Using PBEsol in GPAW, we computed the minimum direct gap and formation energy of 8 crystals of space group I2_12_12_1. The table summarizes what came out. Unlike the other columns, the mean atomic mass needs no calculation, since the formula alone determines it.

| crystal | mean atomic mass (u) | minimum direct gap (eV) | formation energy (eV/atom) |
|---|---|---|---|
| LiInSeS | 58.2 | 1.9 | -0.89 |
| Zn2HgS3 | 71.3 | 0.7 | -0.47 |
| SiGe | 50.4 | 0.6 | 0.01 |
| AlAuTeS | 95.9 | 0.2 | -0.38 |
| AlAgSeS | 61.5 | 1.5 | -0.66 |
| MgSnSbP | 73.9 | 0.4 | -0.17 |
| ZrSiGeN4 | 35.4 | 2.9 | -0.88 |
| InCuPI | 84.1 | 0.4 | -0.19 |

The table shows an inverse tendency between mean atomic mass and minimum direct gap. A higher mean atomic mass mostly comes with a smaller minimum direct gap. A counterexample: AlAgSeS (mean atomic mass 61.5 u, minimum direct gap 1.5 eV) and SiGe (mean atomic mass 50.4 u, minimum direct gap 0.6 eV). The mean atomic mass of AlAgSeS is higher, yet its minimum direct gap is larger. The largest minimum direct gap in the table belongs to ZrSiGeN4, and the smallest minimum direct gap belongs to AlAuTeS.